# Table of density and volume per atom for crystals of two elements

This table holds the density and volume per atom of 9 crystals of two elements. The numbers come from PBEsol calculations run in GPAW. The column with mean atomic mass is not a result of the calculations. It follows directly from the formula.

```
crystal            density (g/cm³)  mean atomic mass (u)  volume per atom (Å³)
HfH2 (fluorite)               11.7                    60                  8.57
SiC (Pnnm)                     3.1                    20                 10.85
RuSi2 (I4/mmm)                 6.7                    52                 13.00
Al5Co2 (P6_3/mmc)              4.4                    36                 13.55
HfAl2 (P6_3/mmc)               7.6                    77                 16.98
CdAu (CsCl type)              14.1                   155                 18.28
GeSn (P-6m2)                   5.6                    96                 28.48
LaTe (NiAs type)               6.7                   133                 33.22
Sr2Bi (I4/mmm)                 5.6                   128                 37.90
```

- Compare the volume per atom and mean atomic mass columns. Mostly, where the volume per atom is larger, the mean atomic mass is higher too.
- Compare Al5Co2 (volume per atom 13.55 Å³, mean atomic mass 36 u) with HfH2 (volume per atom 8.57 Å³, mean atomic mass 60 u). Al5Co2 has the larger volume per atom, yet the lower mean atomic mass.
- Sr2Bi has the largest volume per atom in the table, with 37.90 Å³. HfH2 has the smallest volume per atom, with 8.57 Å³.